# Results for crystals that contain selenium: maximum atomic spin moment, density of states near the Fermi level and degree of spin polarisation near the Fermi level

The table lists the maximum atomic spin moment, density of states near the Fermi level and degree of spin polarisation near the Fermi level of 8 crystals that contain selenium. All values were calculated with vdW-DF-C09 in SIESTA. Before these calculations, all structures were relaxed with PBE+D3(BJ).

```
crystal	max. spin moment of an atom (μB)	DOS within 0.2 eV of the Fermi level (states/eV per atom)	degree of spin polarisation (%)
VSn2Se6 (P-3m1)	1.5	0.38	70.5
ZrVSe2S2 (Pm)	1.1	0.51	72.5
VAlTe2Se2 (Pm)	1.2	0.51	35.5
ReWSeS3 (P3m1)	0.3	0.53	7.0
V2SeS3 (P3m1)	0.8	0.54	25.6
V2Se3S (P3m1)	0.8	0.57	35.7
TaReSeS3 (P3m1)	0.1	0.73	4.5
TaReSe2S2 (P3m1)	0.1	0.73	4.4
```

The table shows a tendency. A larger maximum atomic spin moment usually comes with a lower density of states near the Fermi level. V2Se3S does not fit this pattern when set beside ReWSeS3. Its maximum atomic spin moment is larger, 0.8 μB against 0.3 μB. Its density of states near the Fermi level is higher, 0.57 states/eV per atom against 0.53 states/eV per atom.